Calculated volume per atom and density of crystals that contain molybdenum

Consider the following 15 crystals that contain molybdenum. Their volume per atom and density were calculated using Quantum ESPRESSO 7.5 at the PBE level, and the results are given in the table. The mean atomic mass is not a result of the calculations. It follows directly from the chemical formula.

```
crystal            volume per atom (Å³)  density (g/cm³)  mean atomic mass (u)
MoB2 (P6/mmm)                       8.8              7.4                  39.2
W5Mo3N8 (C2/m)                     10.2             13.5                  82.4
ZrMoN2 (P-3m1)                     11.1              8.0                  53.8
TaMo5N6 (P3m1)                     12.2              8.5                  62.1
Sr3Mo2O7 (I4/mmm)                  13.7              5.7                  47.2
Ni3Mo (Pmmn)                       11.9              9.5                  68.0
NiRhMo6 (Pm-3)                     15.0             10.2                  92.2
NbMoN2 (Pnnm)                      10.5              8.6                  54.2
VMo3P4 (Pmm2)                      14.3              6.7                  57.8
RbIn2MoF6 (Fm-3m)                  20.8              4.2                  52.5
Na4WMoO8 (F-43m)                   14.1              4.2                  35.7
NiMo (P4/nmm)                      13.4              9.6                  77.3
MoSi2 (P6_222)                     13.5              6.2                  50.7
CoIrW3Mo3 (R3)                     15.2             14.9                 136.3
CoMo3 (R-3m)                       14.7              9.8                  86.7
```

Taking the 3 crystals that contain tungsten on their own, we find a mean density of 10.9 g/cm³. For the remainder the mean is 7.9 g/cm³. Crystals with a higher density tend, on the whole, to have a higher mean atomic mass as well. Compare MoB2 with RbIn2MoF6. The density of MoB2 is higher (7.4 g/cm³ against 4.2 g/cm³), while its mean atomic mass is lower (39.2 u against 52.5 u). Density is the mean atomic mass divided by the volume per atom. The volume per atom is 20.8 Å³ for RbIn2MoF6 and 8.8 Å³ for MoB2, and this more than offsets the heavier atoms of RbIn2MoF6, which is why it is the less dense. A further case runs against the trend. For ZrMoN2 the density is 8.0 g/cm³ and for VMo3P4 it is 6.7 g/cm³, so ZrMoN2 has the higher density. Even so, the mean atomic mass of ZrMoN2, 53.8 u, is lower than the 57.8 u of VMo3P4. Heavier atoms alone do not make VMo3P4 denser than ZrMoN2. Its atoms occupy 14.3 Å³ each, compared with 11.1 Å³ in ZrMoN2, and since density is mean atomic mass over volume per atom, this larger volume is the whole reason for its lower density.